**Crystals of space group I-4m2: mean nearest-neighbour distance, c-axis phonon-limited hole mobility at 300 K and elastic constant C44**

For 10 crystals of space group I-4m2, the mean nearest-neighbour distance, c-axis phonon-limited hole mobility at 300 K and elastic constant C44 were computed at the PBEsol level in Quantum ESPRESSO 7.5 and are listed here. The mobility also draws on other calculations: HSE06 bands from VASP, and GGA electron–phonon couplings from Quantum ESPRESSO.

| crystal | mean nearest-neighbour distance (Å) | c-axis phonon-limited hole mobility at 300 K (cm²/(V s)) | C44 (GPa) |
|---|---|---|---|
| AlB2As3 | 2.16 | 1368.53 | 84 |
| Sc2InN3 | 2.10 | 49.05 | 65 |
| AlB2P3 | 2.05 | 539.20 | 100 |
| AlIn2N3 | 2.03 | 70.14 | 96 |
| Ga2InN3 | 1.99 | 90.62 | 113 |
| ScAl2N3 | 1.94 | 26.73 | 79 |
| Al2GaN3 | 1.90 | 36.43 | 167 |
| InB2PN2 | 1.82 | 78.96 | 128 |
| GaB2PN2 | 1.77 | 141.95 | 196 |
| B3PN2 | 1.67 | 38.06 | 295 |

- Crystals with a larger mean nearest-neighbour distance mostly had a lower elastic constant C44, though not in every case.
- An exception to this was found in AlB2P3 compared with ScAl2N3: 2.05 Å against 1.94 Å for the mean nearest-neighbour distance, which is larger for AlB2P3, but 100 GPa against 79 GPa for the elastic constant C44, which is higher for AlB2P3.
- Averaged over the 4 crystals that contain phosphorus, the elastic constant C44 was 180 GPa. For the remaining crystals the mean was 101 GPa.
- Of the crystals in the table, B3PN2 had the highest elastic constant C44 (295 GPa) and Sc2InN3 the lowest elastic constant C44 (65 GPa).